Band gap and effective electron mass of crystals of space group P4mm

The following table gives the band gap and effective electron mass of 10 crystals of space group P4mm. The values are results of r2SCAN calculations carried out in VASP.

| crystal | band gap (eV) | electron mass (mₑ) |
|---|---|---|
| SrCaTi2O6 | 2.261 | 0.616 |
| Ba3ZrTi2O9 | 2.220 | 0.714 |
| Ti2SnPb3O9 | 2.014 | 0.841 |
| YSc2InN4 | 0.804 | 0.311 |
| HfSnPb2O6 | 2.915 | 0.345 |
| ZrTiGe2O6 | 1.721 | 0.432 |
| YScIn2N4 | 1.023 | 0.342 |
| ZrSnO3 | 1.618 | 0.336 |
| CsTlICl | 3.069 | 0.391 |
| WSeO6 | 0.753 | 0.753 |

Of the crystals in the table, CsTlICl has the largest band gap, at 3.069 eV, and WSeO6 the smallest, at 0.753 eV. Ordering the crystals by band gap does not bring the effective electron mass into any recognisable order.